Table: volume per atom and density of crystals of space group P-1 that contain aluminium

Listed below are the volume per atom and density of 11 crystals of space group P-1 that contain aluminium, as calculated with PBE in VASP.

| crystal | volume per atom (Å³) | density (g/cm³) |
|---|---|---|
| Al | 16.48 | 2.7 |
| Na3AlO3 | 14.02 | 2.4 |
| Sr2Al2O | 27.78 | 2.9 |
| AlNi | 12.48 | 5.7 |
| Al2Cu | 14.76 | 4.4 |
| SrAlO4 | 14.26 | 3.5 |
| Sr2AlO | 26.09 | 3.5 |
| VAl4N5 | 8.54 | 4.5 |
| TaAl2 | 17.93 | 7.3 |
| Zn3Al | 16.11 | 5.8 |
| AlN | 17.83 | 1.9 |

The density is highest for TaAl2 (7.3 g/cm³) and lowest for AlN (1.9 g/cm³). In this table, the volume per atom and the density show no clear relation. To get the density, divide the mean atomic mass (in u) by the volume per atom (in Å³) and multiply by 1.6605. The result is in g/cm³.